**Crystals of space group C2: calculated effective electron mass and volume per atom**

Using PBE in CP2K 2026.2, we calculate the effective electron mass and volume per atom for each of 9 crystals of space group C2. The table shows the values.

| crystal | electron mass (mₑ) | volume per atom (Å³) |
|---|---|---|
| SiGe3O8 | 0.5 | 15.3 |
| Si2SnO6 | 0.6 | 14.5 |
| Si2GeSnO8 | 0.6 | 16.0 |
| Si3C2O10 | 0.7 | 15.3 |
| SnC3O8 | 0.7 | 9.9 |
| SiGeS2O2 | 0.8 | 20.0 |
| Zr2TeS3 | 0.9 | 34.3 |
| AuAsP2O7 | 1.5 | 13.5 |
| LaScSi2O7 | 2.0 | 13.1 |

In this table, volume per atom and effective electron mass show no clear relation. Zr2TeS3 has the largest volume per atom in the table, 34.3 Å³, and SnC3O8 has the smallest volume per atom, 9.9 Å³.